The table lists the formation energy, density of states near the Fermi level and density of 10 crystals of space group P4/nmm, calculated with PBE in CP2K 2026.2.

```
crystal   formation energy (eV/atom)  DOS within 0.2 eV of the Fermi level (states/eV per atom)  density (g/cm³)
CaZn2Si2                      -0.237                                                      0.210            4.056
LuFePO                        -1.915                                                      0.436            8.218
YAuAs2                        -0.759                                                      0.324            8.768
CdIBr                         -0.479                                                      0.137            5.320
CrWN                          -0.216                                                      0.502           12.938
TaPtGe                        -0.306                                                      0.660           14.239
LaFePO                        -1.879                                                      0.443            6.054
ScHfN2                        -1.948                                                      0.231            9.072
CuAuP                          0.223                                                      0.387            9.812
SrAu2As2                      -0.515                                                      0.391            9.235
```

Where the density is higher, the density of states near the Fermi level is usually higher too. The trend does not hold for ScHfN2 and LaFePO. Although the density of ScHfN2 is higher (9.072 g/cm³ compared with 6.054 g/cm³), its density of states near the Fermi level is lower, at 0.231 states/eV per atom against 0.443 states/eV per atom. A second exception is found for CuAuP and LuFePO. CuAuP has the higher density of the two (9.812 g/cm³ against 8.218 g/cm³), yet its density of states near the Fermi level is lower than that of LuFePO (0.387 states/eV per atom against 0.436 states/eV per atom). The highest density in the set belongs to TaPtGe, at 14.239 g/cm³, while CaZn2Si2 has the lowest density, at 4.056 g/cm³.